The following table gives calculated electron affinity, minimum direct gap and ionisation energy for 7 films with (010) faces that contain nitrogen. The calculations used PBEsol and were carried out in SIESTA. The structures used here were first relaxed with PBE. The tabulated values were then calculated on those fixed structures.

```
crystal	crystal structure	film	electron affinity (eV)	minimum direct gap (eV)	ionisation energy (eV)
YSc2AlN4(010)	C2/m	6.4 Å	1.865	1.22	2.946
YScInN3(010)	Imm2	4.7 Å	2.309	1.60	3.739
Sc2GaN3(010)	Immm	9.0 Å	3.129	0.97	4.026
YInB2N4(010)	Cm	5.8 Å	3.430	0.83	4.229
Si2GeN4(010)	P2_1/m	7.5 Å	4.892	0.86	5.756
Ge2SiN4(010)	P2_1/m	7.6 Å	4.966	0.81	5.780
Si2N2O(010)	Cmc2_1	11.1 Å	3.597	3.07	6.606
```

The table shows a positive tendency between electron affinity and ionisation energy. A larger electron affinity mostly comes with a higher ionisation energy. When Si2GeN4(010) and Si2N2O(010) are compared, the tendency is reversed: Si2GeN4(010) has the larger electron affinity, 4.892 eV against 3.597 eV, yet its ionisation energy is lower, 5.756 eV against 6.606 eV.